For this exercise I calculated the minimum direct gaps of 6 crystals that contain selenium with rSCAN, running VASP, and collected the results in the table below. The crystal structures come from an earlier relaxation with LDA. The mean atomic mass column is taken from the formula, not from the calculations.

\begin{tabular}{lrr}
\hline
crystal & mean atomic mass (u) & minimum direct gap (eV) \\
\hline
SiSe2O6 (P2\_1/c) & 31 & 4.848 \\
Sc2SeO2 (I4/mmm) & 40 & 2.526 \\
ZnCu2SiSe4 (I-42m) & 67 & 0.924 \\
In2Cu2Se3S (C2) & 78 & 0.237 \\
Bi2SeO2 (I4/mmm) & 106 & 1.955 \\
CdHgTeSe (Pmm2) & 130 & 0.173 \\
\hline
\end{tabular}

- Crystals with a higher mean atomic mass mostly have a smaller minimum direct gap.
- Compare Bi2SeO2 with ZnCu2SiSe4: with mean atomic mass values of 106 u and 67 u, the mean atomic mass of Bi2SeO2 is higher. Its minimum direct gap, however, is larger, at 1.955 eV against 0.924 eV.
- The largest minimum direct gap in the table belongs to SiSe2O6 (4.848 eV), the smallest to CdHgTeSe (0.173 eV).
- Among the 3 crystals that contain oxygen, the minimum direct gap averages 3.110 eV. The remaining crystals average 0.445 eV.